Using PBEsol in VASP, I worked out the mean nearest-neighbour distance and work function for 17 films with (010) faces that contain silicon, and these calculated values make up the table below.

```json
[
  {"crystal": "NiSi(010)", "crystal structure": "Pmmn", "film": "11.5 Å", "mean nearest-neighbour distance (Å)": 2.31, "work function (eV)": 4.96},
  {"crystal": "TaIrSi(010)", "crystal structure": "Pnma", "film": "7.6 Å", "mean nearest-neighbour distance (Å)": 2.46, "work function (eV)": 4.95},
  {"crystal": "Ni2PdSi3(010)", "crystal structure": "–", "film": "10 Å, Pd at the surface", "mean nearest-neighbour distance (Å)": 2.33, "work function (eV)": 4.95},
  {"crystal": "PdPtSi(010)", "crystal structure": "Amm2", "film": "3.7 Å", "mean nearest-neighbour distance (Å)": 2.34, "work function (eV)": 4.91},
  {"crystal": "PtSi(010)", "crystal structure": "Pnma", "film": "5.4 Å", "mean nearest-neighbour distance (Å)": 2.38, "work function (eV)": 4.88},
  {"crystal": "NiPtSiGe(010)", "crystal structure": "P2_1/m", "film": "7.1 Å", "mean nearest-neighbour distance (Å)": 2.31, "work function (eV)": 4.82},
  {"crystal": "TiPdSi2(010)", "crystal structure": "Pmc2_1", "film": "9.5 Å", "mean nearest-neighbour distance (Å)": 2.41, "work function (eV)": 4.71},
  {"crystal": "Pd2SiGe(010)", "crystal structure": "P2_1/m", "film": "6.9 Å", "mean nearest-neighbour distance (Å)": 2.40, "work function (eV)": 4.58},
  {"crystal": "W3Mo2Si10(010)", "crystal structure": "Fmmm", "film": "7.8 Å", "mean nearest-neighbour distance (Å)": 2.53, "work function (eV)": 4.51},
  {"crystal": "TaWSi2Ge2(010)", "crystal structure": "Amm2", "film": "7.0 Å", "mean nearest-neighbour distance (Å)": 2.58, "work function (eV)": 4.40},
  {"crystal": "SiGeSn2(010)", "crystal structure": "Fmm2", "film": "7.9 Å", "mean nearest-neighbour distance (Å)": 2.59, "work function (eV)": 4.28},
  {"crystal": "ZrTiNiSi3(010)", "crystal structure": "Amm2", "film": "3.7 Å", "mean nearest-neighbour distance (Å)": 2.40, "work function (eV)": 4.26},
  {"crystal": "HfTiSi2(010)", "crystal structure": "Pmc2_1", "film": "5.1 Å", "mean nearest-neighbour distance (Å)": 2.50, "work function (eV)": 4.18},
  {"crystal": "TiSiGe(010)", "crystal structure": "Fdd2", "film": "8.6 Å", "mean nearest-neighbour distance (Å)": 2.56, "work function (eV)": 3.97},
  {"crystal": "ZrTiSi2(010)", "crystal structure": "P2_1/m", "film": "5.5 Å", "mean nearest-neighbour distance (Å)": 2.49, "work function (eV)": 3.94},
  {"crystal": "ZrTa2W3Si3(010)", "crystal structure": "–", "film": "9 Å, Zr at the surface", "mean nearest-neighbour distance (Å)": 2.54, "work function (eV)": 3.48},
  {"crystal": "Ba2Si3Ge(010)", "crystal structure": "Imm2", "film": "4.7 Å", "mean nearest-neighbour distance (Å)": 2.65, "work function (eV)": 2.30}
]
```

There is a general tendency for the work function to be smaller where the mean nearest-neighbour distance is larger. TaWSi2Ge2(010) goes against this. Its mean nearest-neighbour distance is larger than that of ZrTiSi2(010) (2.58 Å against 2.49 Å), yet its work function is larger (4.40 eV against 3.94 eV). A further exception is found with TaIrSi(010) and NiPtSiGe(010). Here TaIrSi(010) has the larger mean nearest-neighbour distance (2.46 Å against 2.31 Å), yet its work function is larger than that of NiPtSiGe(010) (4.95 eV against 4.82 eV).